**Work function, surface energy and mean nearest-neighbour distance in a set of films with (110) faces that contain gold**

The table below lists the work function, surface energy and mean nearest-neighbour distance of 11 films with (110) faces that contain gold, as calculated with PBEsol in the unnamed plane-wave code.

```
crystal,crystal structure,film,work function (eV),surface energy (J/m²),mean nearest-neighbour distance (Å)
LiGaAu(110),half-Heusler,6.4 Å,3.635,0.7,2.5168
Al4CuAu(110),Cmme,4.4 Å,4.643,1.1,2.5249
Al3Ni2Au3(110),P4mm,6.9 Å,4.753,1.1,2.5370
Hf2Au(110),I4/mmm,6.8 Å,3.920,2.1,2.8547
Zr4AgAu(110),P4/mmm,6.9 Å,3.811,1.9,2.8897
Ag8Au(110),I4/mmm,6.1 Å,4.429,1.2,2.8363
Cu2AuSn3(110),C2/m,12.4 Å,4.449,0.9,2.6083
Ta8Au(110),I4/mmm,13.6 Å,4.879,3.0,2.7973
Au(110),fcc,10.1 Å,5.075,1.3,2.8171
Nb2Au3(110),I4/mmm,6.1 Å,4.546,1.9,2.7902
AuPd(110),P4/mmm,12.0 Å,5.422,1.6,2.7898
```

A larger mean nearest-neighbour distance is usually accompanied by a higher surface energy in this table. Not every crystal fits. Ag8Au(110) has a larger mean nearest-neighbour distance than Nb2Au3(110) (2.8363 Å against 2.7902 Å), but a lower surface energy (1.2 J/m² against 1.9 J/m²).

The same irregularity appears in the comparison of Zr4AgAu(110) with Ta8Au(110), where Zr4AgAu(110) combines the larger mean nearest-neighbour distance (2.8897 Å, against 2.7973 Å) with a surface energy that is lower (1.9 J/m², against 3.0 J/m²). With mean nearest-neighbour distances of 2.7973 Å and 2.7902 Å, Ta8Au(110) and Nb2Au3(110) are almost alike in this respect, whereas their surface energies, 3.0 J/m² and 1.9 J/m², are clearly apart.